The table covers 10 point defects in crystals that contain nitrogen. Its columns give the defect formation energy and maximum gap near the Fermi level, computed with PBE in the unnamed plane-wave code.

```
crystal     crystal structure                                                     defect  defect formation energy (eV)  max. gap near the Fermi level (eV)
Ga5InN6                  P3m1                  N vacancy (site 2 of 6), cell of 47 atoms                           1.0                                 1.4
BN                zinc blende                           B interstitial, cell of 33 atoms                          11.2                                 1.4
ZrTiN2O                    Cc                        Ti-on-Zr antisite, cell of 30 atoms                           1.0                                 1.7
AlGaInN3                   Cm  N vacancy (next to 1 Al, 1 Ga and 2 In), cell of 35 atoms                           2.3                                 1.8
GaAlN2                     Cm          Ga-on-Al antisite (site 3 of 3), cell of 48 atoms                           1.9                                 2.7
Y2Sc2InN5                C2/m                         Sc-on-Y antisite, cell of 30 atoms                          -0.3                                 0.8
ScInN2                   R-3m        N vacancy (next to 3 In and 3 Sc), cell of 31 atoms                           2.1                                 0.8
Sc4Al3InN8               C2/m                           H interstitial, cell of 49 atoms                           1.5                                 1.1
AlN                         –                        Al vacancy, sheet, cell of 31 atoms                           9.9                                 1.8
Ge2SiN4                    Cc          Si-on-Ge antisite (site 2 of 2), cell of 28 atoms                          -2.3                                 2.4
```

There is no clear link between defect formation energy and maximum gap near the Fermi level in this table. Split the table in two. The 3 crystals that contain scandium have a mean maximum gap near the Fermi level of 0.9 eV. The others have a mean of 1.9 eV. Each defect carries no charge. The energies assume atoms are exchanged with the pure elements.